Computed mean nearest-neighbour distance, formation energy and density for a set of crystals that contain selenium

The mean nearest-neighbour distance, formation energy and density in this table belong to 17 crystals that contain selenium and result from calculations with PBEsol in GPAW 26.7.0. The formula alone fixes the mean atomic mass, so this column does not come from the calculations.

```
crystal        structure  mean nearest-neighbour distance (Å)  formation energy (eV/atom)  density (g/cm³)  mean atomic mass (u)
AgAsSe2              R3m                               2.7220                     -0.0491             6.77                    85
HfTiSe4            P-4m2                               2.6032                     -0.9003             6.88                    90
Sn2SeS              Pmm2                               2.8451                     -0.4405             5.76                    87
Mo4TeSe7              Cm                               2.5371                     -0.5619             6.74                    89
Ni2TeSe            P-4m2                               2.3082                     -0.1279             6.75                    81
Sb4TeSe            P-3m1                               2.9245                     -0.0758             6.73                   116
TiSn3Te2Se2S4         Cm                               2.5673                     -0.5043             5.10                    79
Cu2HgSnSe3S           Cm                               2.3814                     -0.2853             6.35                    89
Cd4TeSe2S           Pmm2                               2.6196                     -0.5200             5.59                    96
ZrSnPb2Se6            Cm                               2.5913                     -0.5503             5.86                   110
SnPbSeS            I-4m2                               2.9089                     -0.4845             6.97                   109
GePb3Se4          P4/mmm                               2.9117                     -0.4191             7.85                   126
VAlSe4               I-4                               2.3024                     -0.4981             4.34                    66
Hg3Te2Se           P-3m1                               2.9289                     -0.0921            10.08                   156
BiSbTe2Se2            Cm                               2.7027                     -0.1573             6.45                   124
Cu3SeS2            P-6m2                               2.2445                     -0.1972             5.31                    56
HfSe2           fluorite                               2.8038                     -0.9622             8.23                   112
```

As the mean nearest-neighbour distance rises, the mean atomic mass tends to rise too. Sn2SeS does not fit this tendency: its mean nearest-neighbour distance is larger than that of ZrSnPb2Se6 (2.8451 Å against 2.5913 Å), yet its mean atomic mass is lower, 87 u against 110 u. SnPbSeS and BiSbTe2Se2 also break the trend: SnPbSeS has the larger mean nearest-neighbour distance (2.9089 Å against 2.7027 Å), yet its mean atomic mass is lower (109 u against 124 u).